This table holds minimum direct gaps of 7 crystals that contain aluminium. None of it is measured. I calculated everything with HSE06 in VASP 6.6.1. The structures were relaxed beforehand with r2SCAN+rVV10. The mean atomic mass is not computed. I derived it from the formula.

| crystal | structure | minimum direct gap (eV) | mean atomic mass (u) |
|---|---|---|---|
| AlB2N3 | C2/m | 4.4 | 15.10 |
| AlS | R-3m | 3.3 | 29.52 |
| AlGeTe3 | P-31m | 1.8 | 96.48 |
| Al2PN | Amm2 | 1.1 | 24.74 |
| AlB2N3 | P-6m2 | 1.0 | 15.10 |
| Al2B2PN3 | P-6m2 | 0.9 | 18.57 |
| AlBPN | Pmm2 | 0.8 | 20.69 |

The minimum direct gap ranges from 0.8 eV for AlBPN to 4.4 eV for AlB2N3 (C2/m). There is no obvious link between the minimum direct gap and the mean atomic mass in these data. 3 crystals contain phosphorus. Their minimum direct gap averages 0.9 eV, against 2.6 eV for the remaining ones.